**Overview of outward shift of the neighbours and maximum shift of a host atom in boron vacancies in crystals that contain phosphorus**

Each of the 6 boron vacancies in crystals that contain phosphorus in the table was calculated with MACE-MPA-0+D3(BJ) in MACE 0.3.16, and the columns give the resulting outward shift of the neighbours and maximum shift of a host atom.

| crystal | crystal structure | defect | mean outward shift of neighbours (Å) | max. shift of a host atom (Å) |
|---|---|---|---|---|
| BP | – | B vacancy, sheet, cell of 31 atoms | −0.095 | 0.1 |
| AlBP2 | P-4m2 | B vacancy, cell of 31 atoms | −0.086 | 0.1 |
| AlB2P3 | Cmc2_1 | B vacancy, cell of 71 atoms | −0.105 | 0.2 |
| BPO4 | I-4 | B vacancy, cell of 47 atoms | 0.019 | 0.2 |
| BPS4 | I222 | B vacancy, +2.4% biaxial strain in the (001) plane, cell of 35 atoms | 0.344 | 0.4 |
| AlB3P2N2 | Cm | B vacancy (site 1 of 3), cell of 31 atoms | −0.614 | 0.8 |

The data give no sign of a clear connection between maximum shift of a host atom and outward shift of the neighbours.